Point defects in crystals that contain gold compared by distance to the site's neighbours and change in volume per atom

The table collects EAM results from LAMMPS 22 Jul 2025 for the distance to the site's neighbours and change in volume per atom of 8 point defects in crystals that contain gold.

| crystal | crystal structure | defect | mean distance to neighbours (Å) | change in volume (%) |
|---|---|---|---|---|
| AuPd | R-3m | 6.25% Pt, +1% biaxial strain in the (0001) plane | 2.8009 | -0.248 |
| CuAu7 | Fm-3m | 3.57% Ni | 2.7980 | -1.105 |
| AuPt7 | Fm-3m | 3.57% Pd | 2.7893 | -0.149 |
| Au3Pt5 | I4/mmm | Ag-doped, cell of 32 atoms | 2.8119 | -0.349 |
| Ag3Au | P6_3/mmc | Pd-doped, cell of 24 atoms | 2.8677 | -0.451 |
| Au3Pt4 | R-3m | 6.25% Pd | 2.8000 | -0.261 |
| MgAuPd6 | P4/mmm | Fe-doped, cell of 32 atoms | 2.7345 | -0.628 |
| Au | hcp | Ni-doped, cell of 36 atoms | 2.8395 | -0.874 |

The largest distance to the site's neighbours belongs to Pd-doped Ag3Au, with 2.8677 Å. At the other end, the distance to the site's neighbours of Fe-doped MgAuPd6 is smallest, with 2.7345 Å. Knowing the distance to the site's neighbours of a crystal here says little about its change in volume per atom. Close agreement in distance to the site's neighbours, 2.8009 Å for AuPd with 6.25% Pt and 2.7980 Å for CuAu7 with 3.57% Ni, comes with a clear difference in change in volume per atom, -0.248 % and -1.105 %.